Below are 11 crystals that contain germanium with their density, mean nearest-neighbour distance and formation energy, calculated with r2SCAN+SOC using the unnamed plane-wave code.

| crystal | density (g/cm³) | mean nearest-neighbour distance (Å) | formation energy (eV/atom) |
|---|---|---|---|
| HgGeTeS (P4/mmm) | 7.4 | 2.854 | 0.01 |
| LaIrGe (I4_1md) | 9.9 | 2.674 | -0.93 |
| WMoSi2Ge2 (Amm2) | 9.4 | 2.622 | -0.15 |
| Cu3Ge (Cu3Au type) | 8.8 | 2.596 | 0.03 |
| Ge2Pb3C (P3m1) | 7.9 | 2.521 | 0.77 |
| Ir3Ge (I4/mcm) | 18.9 | 2.520 | -0.07 |
| PdGe (Pnma) | 9.2 | 2.494 | -0.42 |
| Si2Ge5Sn (P3m1) | 4.8 | 2.443 | 0.06 |
| IrGeP (Pmn2_1) | 10.3 | 2.357 | -0.53 |
| Ta2GeC (P3m1) | 10.9 | 2.177 | 0.14 |
| SrGeF6 (Fm-3m) | 3.1 | 1.875 | -3.30 |

The range of mean nearest-neighbour distance runs from 1.875 Å for SrGeF6 up to 2.854 Å for HgGeTeS. The formation energy does not follow the mean nearest-neighbour distance in any clear way.